# Band gap and lattice parameter a of crystals of space group P4_2/mnm that contain fluorine

This table covers 8 crystals of space group P4_2/mnm that contain fluorine. For each crystal it gives the band gap and lattice parameter a. The values come from calculations with PBEsol in VASP.

| crystal | band gap (eV) | a (Å) |
|---|---|---|
| Li2MoF6 | 0.0 | 4.659 |
| Li2CrF6 | 0.0 | 4.572 |
| PdF2 | 0.0 | 4.814 |
| CoF2 | 0.2 | 4.639 |
| MnF2 | 2.1 | 4.854 |
| Li2MnF6 | 2.3 | 4.570 |
| ZnF2 | 3.4 | 4.721 |
| MgF2 | 6.9 | 4.625 |

For these crystals, knowing the lattice parameter a does not help to guess the band gap.